### Crystals of three elements and their minimum direct gaps

Here you find calculated minimum direct gaps for 6 crystals of three elements. The method is vdW-DF-C09, and the program is SIESTA. The structures used here come from an earlier relaxation with rVV10, which is another method. The mean atomic mass is not a calculated result. It follows from the formula.

```
crystal,structure,mean atomic mass (u),minimum direct gap (eV)
BePbS2,P-6m2,70.1,1.152
WMo3O12,Pm,41.5,2.228
Ge3Sn5O8,Cm,58.7,1.384
MnSbS3,R-3,54.6,0.512
Sc4Te5Se,Cm,89.7,0.425
ZnPbS2,P-6m2,84.2,0.418
```

WMo3O12 has the largest minimum direct gap in the table, with 2.228 eV. ZnPbS2 has the smallest minimum direct gap, with 0.418 eV. As a rule, a higher mean atomic mass comes with a smaller minimum direct gap. There may be exceptions. Compare BePbS2 (mean atomic mass 70.1 u, minimum direct gap 1.152 eV) with MnSbS3 (mean atomic mass 54.6 u, minimum direct gap 0.512 eV). BePbS2 has the higher mean atomic mass, yet the larger minimum direct gap. Take the 3 crystals that contain sulfur. On average, their minimum direct gap is 0.694 eV. The other crystals average 1.346 eV.